I run PBEsol calculations in Quantum ESPRESSO 7.5 for 8 crystals that contain ruthenium, and the table shows the resulting density of states near the Fermi level and Fermi velocity. The mean atomic mass is not a calculated result. It follows from the formula alone.

```
crystal,mean atomic mass (u),DOS within 0.2 eV of the Fermi level (states/eV per atom),mean Fermi velocity (×10⁵ m/s)
NiRhRu2 (Pmmm),90.9,1.35,3.267
TaRu (P4/mmm),141.0,0.98,4.993
TaRuCN (P3m1),77.0,0.61,3.101
RhRu (P4/nmm),102.0,1.04,5.519
PtRu3 (R-3m),124.6,1.00,5.168
NiCuRu2 (R3m),81.1,1.13,3.318
NiIrRu2 (P-6m2),113.3,1.04,4.012
NiIrRu2 (P2/m),113.3,1.21,3.902
```

The Fermi velocity and the mean atomic mass mostly go together. A higher Fermi velocity usually comes with a higher mean atomic mass. Compare RhRu with TaRu. The Fermi velocity is 5.519 ×10⁵ m/s for RhRu and 4.993 ×10⁵ m/s for TaRu. The mean atomic mass is 102.0 u and 141.0 u. So RhRu has the higher Fermi velocity and yet the lower mean atomic mass. The crystals that contain nickel (4 of them) have a mean Fermi velocity of 3.625 ×10⁵ m/s, the others one of 4.695 ×10⁵ m/s.